**Electron affinity and minimum direct gap of films that contain selenium**

Using VASP with BEEF-vdW, we computed the electron affinity and minimum direct gap of 8 films that contain selenium. The table gives the values. The crystal structures had been relaxed with HSE06 before these calculations.

\begin{tabular}{lrrrr}
\hline
crystal & crystal structure & film & electron affinity (eV) & minimum direct gap (eV) \\
\hline
Sr5TeSe4(001) & I4/m & 12.6 Å & 2.5 & 2.3 \\
Zn4CdTe4Se(100) & Imm2 & 4.3 Å & 3.5 & 2.2 \\
SnPb4TeSe4(010) & R3m & 8.7 Å & 3.8 & 1.0 \\
Ba2HfSe4(100) & I4/mmm & 12.8 Å & 3.9 & 1.0 \\
Mg2Cd3Te3Se2(010) & Cm & 6.7 Å & 3.9 & 1.8 \\
SrAlGaSe4(101) & P4/nbm & 7.2 Å & 3.9 & 2.0 \\
Pb2TeSe(010) & C2/m & 11.1 Å & 4.5 & 0.5 \\
InHgPSe(11-20) & R3m & 10.5 Å & 4.8 & 0.8 \\
\hline
\end{tabular}

At the top of the range for electron affinity was InHgPSe(11-20) with 4.8 eV. At the bottom was Sr5TeSe4(001) with 2.5 eV. The minimum direct gap and the electron affinity mostly moved in opposite directions: where the minimum direct gap was larger, the electron affinity was usually smaller. Comparing SrAlGaSe4(101) with SnPb4TeSe4(010) gave an exception. SrAlGaSe4(101) had a larger minimum direct gap, 2.0 eV against 1.0 eV, and still an electron affinity that was larger, 3.9 eV against 3.8 eV.